## Change in volume per atom and substitution energy computed for point defects in crystals that contain germanium

We collect here the change in volume per atom and substitution energy of 10 point defects in crystals that contain germanium. Each value was computed with PBEsol using Quantum ESPRESSO 7.5.

| crystal | crystal structure | defect | change in volume (%) | substitution energy (eV) |
|---|---|---|---|---|
| GeO2 | P4_12_12 | Al-doped, cell of 24 atoms | 2.453 | -0.8 |
| Si2GeC | R3m | As-doped, cell of 32 atoms | 5.999 | -0.3 |
| WSiGe | I4mm | Ga-doped, cell of 27 atoms | 0.001 | -0.1 |
| SiGe5 | P3m1 | P-doped, cell of 24 atoms | 0.948 | 0.3 |
| NiPt5SiGe3 | Amm2 | Sb-doped, cell of 30 atoms | 1.651 | 0.7 |
| LaVGe3 | P6_3/mmc | Ba-doped, cell of 30 atoms | 1.203 | 1.1 |
| AlGeP | P3m1 | Pb-doped, cell of 24 atoms | 2.605 | 1.2 |
| Si7Ge | R3m | Co-doped, cell of 32 atoms | -1.330 | 1.5 |
| Si5GeN8 | Pm | Al-doped, cell of 28 atoms | 1.659 | 1.7 |
| ZnGeN2 | R3m | Si-doped, −0.8% biaxial strain in the (0001) plane, cell of 28 atoms | 2.783 | 4.3 |

The substitution energy ranges from -0.8 eV for Al-doped GeO2 to 4.3 eV for Si-doped ZnGeN2. The change in volume per atom varies without a clear dependence on the substitution energy. The defect energies assume exchange of atoms with the pure elements. The defects themselves are neutral.